# Calculated band gaps of crystals that contain tin

The band gaps in this table rest on calculations with HSE06 in the unnamed code and cover 8 crystals that contain tin. The crystal structures come from an earlier relaxation with a different method, PBE. Unlike the other columns, the mean atomic mass follows directly from the formula, not from the calculations.

| crystal | band gap (eV) | mean atomic mass (u) |
|---|---|---|
| Ni3Sn2S2 (R-3m) | 0.000 | 68 |
| Sn4S3O5 (P1) | 0.797 | 54 |
| Hf4GeSnN8 (Pm) | 2.298 | 73 |
| SiGeSnO6 (P1) | 4.648 | 35 |
| Sn3Sb4 (P6_3/m) | 0.000 | 120 |
| Si2GeSn (Cm) | 0.360 | 62 |
| SnO2 (Pbcn) | 2.661 | 50 |
| BaCaSn2O6 (P4/mmm) | 2.565 | 51 |

A higher mean atomic mass generally goes along with a smaller band gap in this table, although the trend is not strict. One exception involves Hf4GeSnN8 and Si2GeSn. The mean atomic mass of Hf4GeSnN8 (73 u) exceeds that of Si2GeSn (62 u), while its band gap (2.298 eV) is larger than that of Si2GeSn (0.360 eV). Averaged over the 4 crystals that contain oxygen, the band gap is 2.668 eV. The remaining crystals average 0.664 eV.